Crystals of space group P-43m that contain oxygen and their elastic constant C11, lattice parameter a and minimum optical phonon frequency

Calculations with MACE-MPA-0, carried out in MACE, yielded the elastic constant C11, lattice parameter a and minimum optical phonon frequency of the 7 crystals of space group P-43m that contain oxygen shown in the table. Unlike the other columns, the mean atomic mass is derived directly from the formula rather than calculated.

| crystal | mean atomic mass (u) | C11 (GPa) | a (Å) | min. optical phonon at Γ (cm⁻¹) |
|---|---|---|---|---|
| MgSc4P4O | 34.40 | 27 | 5.7634 | -36.67 |
| MgCu3O4 | 34.87 | 126 | 4.5650 | 101.81 |
| TiNb3O8 | 37.88 | 320 | 5.0595 | 87.03 |
| Zn3CdO4 | 46.57 | 138 | 4.7558 | 93.43 |
| Y4MgP4O | 51.98 | 84 | 6.0066 | 65.57 |
| La4MgP4O | 71.98 | 90 | 6.2811 | 49.61 |
| Au4SO | 139.32 | 70 | 5.0030 | 35.89 |

A higher elastic constant C11 is in general accompanied by a higher minimum optical phonon frequency. One departure is seen for TiNb3O8, whose elastic constant C11 of 320 GPa is higher than the 126 GPa of MgCu3O4, while its minimum optical phonon frequency of 87.03 cm⁻¹ is lower than the 101.81 cm⁻¹ of MgCu3O4. A negative entry in the table of phonon frequencies is to be read as an imaginary frequency. Such a frequency indicates that the structure, in this form, is not stable. These results do not indicate whether every crystal listed can be made, and some of the crystals exist only on paper.